Calculated band gap, elastic constant C11 and longitudinal speed of sound for crystals that contain cadmium

In the following table, 11 crystals that contain cadmium are compared by their band gap, elastic constant C11 and longitudinal speed of sound. These values come from calculations with PBEsol in VASP 6.6.1.

```
crystal     structure  band gap (eV)  C11 (GPa)  longitudinal speed of sound (km/s)
Cd2HgTe2S        P3m1            0.0         68                               3.185
Mg2Cd3Te5       I-4m2            1.3         61                               3.357
Cd3Se2S         I-4m2            0.6         82                               3.772
SrGa2Cd2       I4/mmm            0.0        101                               3.821
CdPbS2         P4/mmm            0.0        107                               3.946
Cd6Mo           Fm-3m            0.0        120                               4.005
Be3Cd3Se5S       P3m1            1.1         86                               4.288
Cd2SeS         P4/mmm            0.0        120                               4.317
Zn3CdO4         P-43m            0.2        155                               5.402
CdFeO2         P4/mmm            0.0        230                               5.542
Be2CdS3         I-4m2            2.6        141                               6.101
```

As a rough trend, the longitudinal speed of sound is higher for crystals whose elastic constant C11 is higher. CdPbS2 and Be3Cd3Se5S go against this tendency. CdPbS2 has the higher elastic constant C11 of the two (107 GPa against 86 GPa), but its longitudinal speed of sound (3.946 km/s) is lower than that of Be3Cd3Se5S (4.288 km/s).